## A table of elastic constant C12 and elastic constant C44 for crystals of space group R3m

Using Quantum ESPRESSO with PBEsol, the elastic constant C12 and elastic constant C44 were calculated for 19 crystals of space group R3m. The table below shows what came out. The mean atomic mass is given for reference. It follows from the formula and is not something the calculations produce.

```
crystal      C12 (GPa)  C44 (GPa)  mean atomic mass (u)
AlGaO3           208.5     113.64                    29
ZrSiGe4N8        153.1      99.29                    37
GaAsO3           125.5       8.24                    39
LiCoSeO           54.0       3.07                    40
Al3Ga2As3P2       47.7      38.51                    51
Si3Sn             45.3      40.96                    51
Al4SbAs2P         43.3      32.39                    51
GeS               28.5      54.80                    52
YScIn2N4         110.7      93.64                    52
Ba2HF3            37.2      23.66                    55
ScInS2            29.0      23.72                    56
HfSnO3           123.3      51.83                    69
AlGaSbAs          36.3      29.88                    73
GeSnSeS           25.4      40.27                    76
GeSe              25.0      44.69                    76
Zn2CdHgSe4        41.9      16.93                    95
AlHgAsSe          39.7      22.96                    95
Cd2PI             37.0       2.95                    96
ZnHgSe2           41.1      17.71                   106
```

Among these crystals, the elastic constant C12 is highest for AlGaO3, where it reaches 208.5 GPa. It is lowest for GeSe, at 25.0 GPa. There is a tendency in the table: where the elastic constant C12 is higher, the mean atomic mass is usually lower. It is a tendency, not a strict law, so some crystals may not follow it. Zn2CdHgSe4 does not follow this pattern. Its elastic constant C12 of 41.9 GPa is higher than the 28.5 GPa of GeS, yet its mean atomic mass, 95 u, is higher than that of GeS (52 u). It is instructive to compare Ba2HF3 with Cd2PI. Their elastic constant C12 is almost the same (37.2 GPa and 37.0 GPa), yet the mean atomic mass is 55 u for Ba2HF3 and 96 u for Cd2PI.